## Table of change in volume per atom and substitution energy for gallium-doped crystals

For 8 gallium-doped crystals, the change in volume per atom and substitution energy below were calculated with PET-OMat-S in UPET 0.3.1.

\begin{tabular}{lrrrr}
\hline
crystal & crystal structure & defect & change in volume (\%) & substitution energy (eV) \\
\hline
SrPt2 & cubic Laves & Ga-doped, cell of 24 atoms & 0.221 & 0.12 \\
Si2SnN4 & Pm & Ga-doped, cell of 28 atoms & 1.764 & 3.34 \\
Mo3Si & Pm-3n & Ga-doped, cell of 32 atoms & 0.388 & 0.68 \\
Al2O3 & R-3c & Ga-doped, cell of 40 atoms & 0.941 & 3.17 \\
SiGe3 & P3m1 & Ga-doped, cell of 32 atoms & 0.197 & 0.26 \\
Co & hcp & Ga-doped, cell of 36 atoms & 0.716 & -0.40 \\
Si & diamond & Ga-doped, cell of 54 atoms & 0.476 & 0.44 \\
B2PN & R3m & Ga-doped, cell of 52 atoms & 2.721 & 4.28 \\
\hline
\end{tabular}

The change in volume per atom ranges from 0.197 % for Ga-doped SiGe3 to 2.721 % for Ga-doped B2PN. The change in volume per atom tends to be larger where the substitution energy is higher. One exception: Ga-doped Mo3Si has a higher substitution energy than Ga-doped Co (0.68 eV against -0.40 eV), while its change in volume per atom is smaller (0.388 % against 0.716 %).